Using HSEsol in VASP, we calculate the net spin moment per atom and band gap for each of 7 crystals that contain oxygen. The table shows the values. A relaxation with PBEsol provides the crystal structures for these calculations.

<table>
<tr><th>crystal</th><th>net moment per atom (μB)</th><th>band gap (eV)</th></tr>
<tr><td>MnAl2O4 (spinel)</td><td>0.000</td><td>4.51</td></tr>
<tr><td>LaFe3B4O12 (R32)</td><td>0.750</td><td>3.36</td></tr>
<tr><td>MnGa2O4 (spinel)</td><td>0.000</td><td>3.04</td></tr>
<tr><td>NiWO4 (P2/c)</td><td>0.333</td><td>3.03</td></tr>
<tr><td>CsLiMn3O6 (C2)</td><td>0.273</td><td>2.86</td></tr>
<tr><td>Sr2HfRuO6 (I4/m)</td><td>0.200</td><td>0.00</td></tr>
<tr><td>Ba2FeMoO6 (P4/mmm)</td><td>0.456</td><td>0.00</td></tr>
</table>

We find no clear link between net spin moment per atom and band gap here.